Crystals that contain magnesium: formation energy and volume per atom

This table collects 11 crystals that contain magnesium together with their formation energy and volume per atom. The values come from calculations with r2SCAN, run in the unnamed plane-wave code.

```
crystal            formation energy (eV/atom)  volume per atom (Å³)
MgZn3O4 (R-3m)                        -1.8910                   9.6
Mg2HfTiO6 (R3)                        -3.3245                  10.8
Mg2ZnCuO4 (Pm)                        -1.9096                  12.2
Mg2Zn2CdO5 (Imm2)                     -2.0042                  12.6
MgTiPt2 (P4/mmm)                      -0.9756                  15.5
MgZn3Ag2 (Cmcm)                       -0.0053                  16.1
Mg3ZnS4 (Cmmm)                        -1.4326                  17.3
MgBePb2As4 (I-4)                      -0.1803                  26.1
MgZn5Te6 (Pmm2)                       -0.6381                  29.4
Mg2CdWSe6 (Imm2)                      -0.5574                  30.8
Mg2CdWTe6 (Imm2)                      -0.1711                  38.4
```

The volume per atom runs from 9.6 Å³ for MgZn3O4 up to 38.4 Å³ for Mg2CdWTe6. As a general tendency, the volume per atom is larger where the formation energy is higher. The trend is not followed by MgZn3Ag2 and MgZn5Te6. The formation energy of MgZn3Ag2 is higher (-0.0053 eV/atom, against -0.6381 eV/atom for MgZn5Te6), while the volume per atom of MgZn3Ag2, at 16.1 Å³, is smaller than the 29.4 Å³ of MgZn5Te6. If you take only the 4 crystals that contain oxygen, their volume per atom averages 11.3 Å³, compared with 24.8 Å³ for the rest. One caution: these calculations can't show whether every crystal here can be made. Some are only known on paper.